Calculations with SevenNet-l3i5 in SevenNet 0.13.0 were carried out for 16 crystals of space group P-3m1. The table gives the resulting density, volume per atom and formation energy.

```
crystal     density (g/cm³)  volume per atom (Å³)  formation energy (eV/atom)
TiTaNbC3              9.023                10.973                     −0.7141
Co3Ni2Cu              8.972                11.034                     −0.0234
Cu3P                  7.218                12.746                     −0.0071
Cu2Pd                 9.727                13.287                     −0.0538
LaAl2BiO6             6.142                13.460                     −2.5082
Zn2Fe3Au              9.982                13.731                      0.0226
CoNiAs2               7.854                14.137                     −0.2923
Ba3RuSn2O9            6.888                14.376                     −1.9991
RuMo                 10.738                15.233                      0.2434
PtMo                 15.149                15.950                      0.0492
HfMoP2                8.428                16.570                     −0.8986
In3Ni2                8.422                18.213                     −0.1723
LaAl2Ga2              4.755                23.210                     −0.3761
GeSn2S3               4.804                23.400                     −0.3380
Rb2ZnNiCl6            3.177                26.537                     −1.3648
Mg3Bi2                5.642                28.897                     −0.1891
```

- The density ranges from 3.177 g/cm³ for Rb2ZnNiCl6 to 15.149 g/cm³ for PtMo.
- There is a general tendency for the density to be higher in crystals whose formation energy is higher.
- Cu3P and TiTaNbC3 run against this tendency. Cu3P has the higher formation energy of the two (−0.0071 eV/atom against −0.7141 eV/atom), yet its density is lower (7.218 g/cm³ against 9.023 g/cm³).